**Computed outward shift of the neighbours, maximum shift of a host atom and defect formation energy for point defects in crystals that contain arsenic**

For 10 point defects in crystals that contain arsenic we calculated the outward shift of the neighbours, maximum shift of a host atom and defect formation energy with MACE-MPA-0, using MACE 0.3.16. The results are collected in the table below.

```
crystal      crystal structure                                                                       defect  mean outward shift of neighbours (Å)  max. shift of a host atom (Å)  defect formation energy (eV)
Al3SbAs2                  P3m1                                   Al vacancy (site 3 of 6), cell of 47 atoms                                 -0.23                            0.4                         2.412
GaIn3As4                 P-43m                                                 Ga vacancy, cell of 31 atoms                                 -0.18                            0.2                         1.948
Ga4Sb2AsP                   Cm                                                 As vacancy, cell of 31 atoms                                 -0.56                            2.0                         1.820
GaAs                  wurtzite                                          Ga-on-As antisite, cell of 36 atoms                                 -0.01                            0.0                         0.626
ZrAs                  P6_3/mmc                                                 Zr vacancy, cell of 31 atoms                                 -0.10                            0.2                         0.244
Al2Ga2InAs5                R3m                                   Al vacancy (site 1 of 2), cell of 29 atoms                                 -0.19                            0.3                         3.248
Al3GaAs2N2                 R3m                                          Al-on-Ga antisite, cell of 32 atoms                                 -0.06                            0.1                        -0.791
AlGa3In2As6                 Cm                            As-on-In antisite (site 2 of 2), cell of 24 atoms                                 -0.05                            0.1                         1.286
Al2InAsP2                 Imm2                                          As-on-In antisite, cell of 30 atoms                                 -0.04                            0.1                         1.359
BAs                      I-4m2  B-on-As antisite, −0.8% biaxial strain in the (001) plane, cell of 32 atoms                                 -0.21                            0.2                         1.517
```

In most rows, a larger maximum shift of a host atom is paired with a smaller outward shift of the neighbours. Treat this as a tendency, not a rule. When the Al vacancy in Al2Ga2InAs5 and the B-on-As antisite in BAs are compared, the tendency is reversed: the Al vacancy in Al2Ga2InAs5 has the larger maximum shift of a host atom, 0.3 Å against 0.2 Å, yet its outward shift of the neighbours is larger, -0.19 Å against -0.21 Å. The maximum shift of a host atom spans a range from 0.0 Å for the Ga-on-As antisite in GaAs up to 2.0 Å for the As vacancy in Ga4Sb2AsP. The defect energies are for neutral defects, with atoms exchanged against the pure elements.